Outward shift of the neighbours, defect formation energy, maximum shift of a host atom and maximum gap near the Fermi level of lithium vacancies

Using VASP with PBEsol, we computed the outward shift of the neighbours, defect formation energy, maximum shift of a host atom and maximum gap near the Fermi level of 7 lithium vacancies. The table gives the values.

```
crystal     crystal structure                                                                   defect  mean outward shift of neighbours (Å)  defect formation energy (eV)  max. shift of a host atom (Å)  max. gap near the Fermi level (eV)
LiSrH3       cubic perovskite                                             Li vacancy, cell of 39 atoms                                 0.052                           3.0                           0.06                               1.530
LiAlO2                   R-3m  Li vacancy, −0.75% biaxial strain in the (0001) plane, cell of 27 atoms                                 0.048                           5.0                           0.06                               6.645
Li3Al2GaO6               C2/m                               Li vacancy (site 1 of 2), cell of 35 atoms                                 0.051                           4.9                           0.07                               5.079
LiCu3O2                  R-3m                                             Li vacancy, cell of 23 atoms                                −0.107                           2.7                           0.11                               1.290
LiAlBr4                  Cmmm                                             Li vacancy, cell of 47 atoms                                −0.052                           3.6                           0.12                               2.492
LiTaO3                    R3c                                             Li vacancy, cell of 39 atoms                                 0.107                           5.1                           0.14                               3.478
SrLiTiH6                F-43m                                             Li vacancy, cell of 35 atoms                                 0.027                           2.2                           0.15                               1.141
```

The Li vacancy in LiTaO3 came out with the highest defect formation energy, 5.1 eV, while the Li vacancy in SrLiTiH6 had the lowest defect formation energy, 2.2 eV. Crystals with a larger maximum gap near the Fermi level mostly had a higher defect formation energy as well, though not in every case.

An exception to this was found in the Li vacancy in LiAlO2 compared with the Li vacancy in LiTaO3: 6.645 eV against 3.478 eV for the maximum gap near the Fermi level, which is larger for the Li vacancy in LiAlO2, but 5.0 eV against 5.1 eV for the defect formation energy, which is lower for the Li vacancy in LiAlO2. Taking only the 4 crystals that contain oxygen gave a mean defect formation energy of 4.4 eV. The other crystals averaged 2.9 eV.